# Effective hole mass and band gap for a set of crystals that contain scandium

Calculations with mBJ in VASP 6.6.1 have given us the effective hole mass and band gap of 10 crystals that contain scandium, which are set out in the table below. Structural relaxation had already been carried out with r2SCAN before these values were calculated. The mean atomic mass depends only on the formula, so it is not an outcome of the calculations.

```
crystal,structure,hole mass (mₑ),band gap (eV),mean atomic mass (u)
La2ScAlO6,P-6m2,2.80,4.45,45
Y3Sc3Ta2O14,C2,2.22,4.70,45
Sc3Al3B2N8,Pm,1.44,3.01,22
ScBiO3,I4/mcm,0.88,1.74,60
YScAl4N6,Pm,0.80,2.28,27
Sc2AlGa2N5,C2/m,0.70,2.19,33
Y6Sc4GaInN12,C2/m,0.53,1.43,44
Sc2ZnSe4,spinel,0.44,1.07,67
Sc6AlGa3N10,Amm2,0.41,1.42,32
ScPdP,half-Heusler,0.23,0.67,61
```

In most cases, the crystals whose effective hole mass is larger are also those whose band gap is larger. Against this trend, La2ScAlO6 combines a larger effective hole mass than Y3Sc3Ta2O14 (2.80 mₑ versus 2.22 mₑ) with a band gap that is smaller (4.45 eV versus 4.70 eV). The largest effective hole mass in the table belongs to La2ScAlO6 (2.80 mₑ), and the smallest to ScPdP (0.23 mₑ).